Birefringence, refractive index, mean nearest-neighbour distance and density of crystals of three elements

The table lists the birefringence, refractive index, mean nearest-neighbour distance and density of 6 crystals of three elements, as calculated with r2SCAN+D3(BJ) in the unnamed plane-wave code.

```
crystal          structure  birefringence, extraordinary less ordinary index  long-wavelength refractive index  mean nearest-neighbour distance (Å)  density (g/cm³)
Al4GaP5                R3m                                            -0.008                             2.773                                2.359            2.728
SrTiO3    cubic perovskite                                             0.000                             2.372                                2.109            5.157
KZnF3     cubic perovskite                                             0.000                             1.508                                2.183            4.092
TaCu3Se4             P-43m                                             0.000                             2.614                                2.434            6.483
BaSr5O6              P-62m                                             0.035                             1.935                                2.530            5.374
Hf2GeN4              I-42d                                             0.097                             2.625                                1.913            9.133
```

Among the crystals listed, Hf2GeN4 has the highest density, at 9.133 g/cm³, and Al4GaP5 the lowest, at 2.728 g/cm³. Where the birefringence is higher, the density is, as a rule, higher too. An exception is formed by BaSr5O6 and TaCu3Se4: the birefringence of BaSr5O6 (0.035) is higher than that of TaCu3Se4 (0.000), yet its density (5.374 g/cm³) is lower than that of TaCu3Se4 (6.483 g/cm³).